Calculated ionisation energy and surface energy for films with (010) faces

Below are 11 films with (010) faces. For each, ionisation energy and surface energy were computed with PBE in VASP.

| crystal | crystal structure | film | ionisation energy (eV) | surface energy (J/m²) |
|---|---|---|---|---|
| Al2AsP(010) | Cm | 7.9 Å | 5.6 | 0.8 |
| Cd3TeSeS(010) | Imm2 | 8.9 Å | 5.4 | 0.2 |
| GeSnO4(010) | P2_1/c | 7.0 Å | 8.0 | 0.9 |
| SbAsTe2S(010) | C2/m | 8.1 Å | 4.9 | 0.1 |
| Al3Ga2Sb2As3(010) | Cm | 8.4 Å | 5.0 | 0.5 |
| Pb6SeS5(010) | C2/m | 12.8 Å | 4.6 | 0.3 |
| Ge2N2O(010) | Cmc2_1 | 11.7 Å | 6.6 | 1.4 |
| YScIn2N4(010) | C2/m | 6.7 Å | 4.1 | 1.7 |
| Ga2In3As2P3(010) | Cm | 8.3 Å | 5.1 | 0.5 |
| Sc2Se3(010) | Pnma | 7.6 Å | 6.1 | 0.3 |
| AlGa4As5(010) | Cm | 4.1 Å | 5.3 | 0.5 |

Ionisation energy and surface energy show no clear relation in this table. At the top for ionisation energy stands GeSnO4(010), with 8.0 eV. At the bottom stands YScIn2N4(010), with 4.1 eV.